Listed here are 12 crystals of space group I4/mmm that contain iron together with their maximum atomic spin moment and volume per atom, each obtained from a PBE calculation in the unnamed plane-wave code.

| crystal | max. spin moment of an atom (μB) | volume per atom (Å³) |
|---|---|---|
| Nd2FeO4 | 3.052 | 12.96 |
| FePt2 | 3.043 | 14.56 |
| FeCo4Pt3 | 2.988 | 13.05 |
| Fe14CoNiN4 | 2.967 | 10.77 |
| Fe2CoPd | 2.812 | 12.66 |
| Fe4Co3Ni | 2.790 | 11.54 |
| FeNi2 | 2.661 | 11.17 |
| FeCo2 | 2.602 | 11.22 |
| Tl2FePb2O6 | 2.590 | 15.28 |
| MnFe6Co | 2.291 | 11.39 |
| Fe | 1.547 | 10.79 |
| KFe2As2 | 0.908 | 19.86 |

No clear connection between the volume per atom and the maximum atomic spin moment can be seen among these crystals. For the 3 crystals in the table that contain nickel, the mean volume per atom comes to 11.16 Å³. The remaining crystals have a mean of 13.53 Å³.